## Mean nearest-neighbour distance and surface energy of films that contain tungsten

Below, mean nearest-neighbour distance and surface energy for 9 films that contain tungsten. All of it was calculated in UPET at the PET-OMAD-S level.

```
crystal         crystal structure    film  mean nearest-neighbour distance (Å)  surface energy (J/m²)
W3Si4Ge2(100)                C2/m   6.0 Å                                 2.42                  2.671
Ta2WMoSi8(010)               Cmm2  12.0 Å                                 2.56                  2.221
TaNbW2O8(010)                Cmm2   3.5 Å                                 1.94                  1.272
Ti2NbW3C6(010)               C2/m   9.2 Å                                 2.10                  2.999
WMoSi4(100)                  C2/m   4.1 Å                                 2.51                  2.411
W2CO(11-20)                  P3m1   8.8 Å                                 2.02                  0.669
WSi2(101)                  I4/mmm  14.8 Å                                 2.56                  2.347
VWSi4(010)                   Cmmm  11.7 Å                                 2.52                  2.454
CoWP(001)                    Pnma  13.4 Å                                 2.24                  2.611
```

Knowing the surface energy here tells you little about the mean nearest-neighbour distance.